The table below lists the electron affinity and band gap of 12 films that contain nitrogen, all calculated with r2SCAN+rVV10 in the unnamed code.

```
crystal          crystal structure                    film  electron affinity (eV)  band gap (eV)
Y2ScGaN4(11-20)                R3m                   4.9 Å                   2.789           0.62
ScInN2(110)                 P4/mmm                   4.5 Å                   3.610           0.27
MgCN2(11-20)              P6_3/mmc                   6.5 Å                   1.813           3.83
ZnMoN2(11-20)             P6_3/mmc                   5.8 Å                   3.871           0.21
ScAlN2(010)                 Pna2_1                  13.7 Å                   1.806           2.98
ZrZnN2(11-20)                 P3m1                   4.9 Å                   2.321           2.00
ScN(110)               zinc blende                   8.6 Å                   2.028           1.70
Al4As3N(10-10)                   –  14 Å, N at the surface                   3.579           1.39
AlN(110)               zinc blende                  18.6 Å                   2.584           3.27
Al2PN(11-20)                  P3m1                   8.7 Å                   3.726           1.50
KCSN(010)                     Pbcm                  13.1 Å                   1.621           4.58
YScIn2N4(11-20)                  –   7 Å, Y at the surface                   2.790           1.46
```

Moving to entries with a larger electron affinity, one usually finds that the band gap is smaller. An exception is Al2PN(11-20): its electron affinity (3.726 eV) is larger than that of Y2ScGaN4(11-20) (2.789 eV), yet its band gap, 1.50 eV, is larger than that of Y2ScGaN4(11-20) (0.62 eV). The tendency is also broken by AlN(110) and ScN(110), since AlN(110), despite its larger electron affinity (2.584 eV, compared with 2.028 eV for ScN(110)), has a band gap of 3.27 eV, which is larger than the 1.70 eV of ScN(110). Across the table, the electron affinity ranges from 1.621 eV for KCSN(010) to 3.871 eV for ZnMoN2(11-20).